**Computed transverse speed of sound, mean nearest-neighbour distance and maximum zone-centre phonon frequency without LO shift for a set of crystals that contain molybdenum**

The table below lists the transverse speed of sound, mean nearest-neighbour distance and maximum zone-centre phonon frequency without LO shift of 9 crystals that contain molybdenum, calculated with CHGNet 0.3.0 in the chgnet package. The mean atomic mass given in the table is not a calculated quantity. It follows directly from the chemical formula.

| crystal | transverse speed of sound (km/s) | mean atomic mass (u) | mean nearest-neighbour distance (Å) | max. phonon at Γ, no LO shift (cm⁻¹) |
|---|---|---|---|---|
| ReMoN2O2 (Pc) | 2.3 | 57 | 2.000 | 659.5 |
| CsYWMoO8 (P3m1) | 1.4 | 52 | 1.968 | 928.7 |
| CrMoO6 (P4/mmm) | 4.4 | 30 | 1.852 | 706.9 |
| TiAg2MoO6 (P4/mmm) | 3.1 | 46 | 2.069 | 733.9 |
| In2MoO6 (P4_2/mnm) | 2.6 | 47 | 1.994 | 757.2 |
| WMoO6 (P4/mmm) | 4.1 | 47 | 1.925 | 1031.1 |
| W2MoO9 (P-3m1) | 3.9 | 51 | 1.927 | 966.8 |
| Re2MoO9 (P4/mmm) | 3.9 | 51 | 1.891 | 606.8 |
| In6MoO12 (R-3) | 2.4 | 51 | 2.051 | 766.7 |

Crystals with a higher transverse speed of sound tend to have a lower mean atomic mass, although the trend is not without exceptions. An exception is W2MoO9. Its transverse speed of sound (3.9 km/s) is higher than that of In2MoO6 (2.6 km/s), yet its mean atomic mass, 51 u, is higher than the 47 u of In2MoO6. The highest transverse speed of sound in the table belongs to CrMoO6, with 4.4 km/s. At the other end of the range lies CsYWMoO8, with 1.4 km/s.